Calculated volume per atom, density and electronic permittivity of crystals that contain zirconium

Calculations with r2SCAN in the unnamed plane-wave code gave the volume per atom, density and electronic permittivity of the 6 crystals that contain zirconium shown below. The mean atomic mass follows directly from each formula and is not a calculated quantity.

```
crystal	structure	mean atomic mass (u)	volume per atom (Å³)	density (g/cm³)	electronic relative permittivity
ZrP2S6	P4_2/m	38.4	24.5	2.6	5.653
Zr3HfO8	P-42m	48.3	11.2	7.1	4.989
ZrHf3O8	I-42m	62.9	11.1	9.4	4.816
Zr2Si3GeO12	P2	29.5	14.9	3.3	2.783
ZrO2	Pca2_1	41.1	11.4	6.0	5.040
ZrTi3N4O2	Amm2	32.3	15.0	3.6	7.135
```

Where the density is higher, the volume per atom is mostly smaller. ZrTi3N4O2 and Zr2Si3GeO12 depart from this. ZrTi3N4O2 has the higher density (3.6 g/cm³ against 3.3 g/cm³), yet its volume per atom is larger (15.0 Å³ against 14.9 Å³). The higher density of ZrTi3N4O2 follows from its heavier atoms, 32.3 u on average against 29.5 u for Zr2Si3GeO12. This outweighs its larger volume per atom, since density is mean atomic mass divided by volume per atom. Of all entries, ZrP2S6 has the largest volume per atom, at 24.5 Å³. ZrHf3O8 has the smallest, at 11.1 Å³.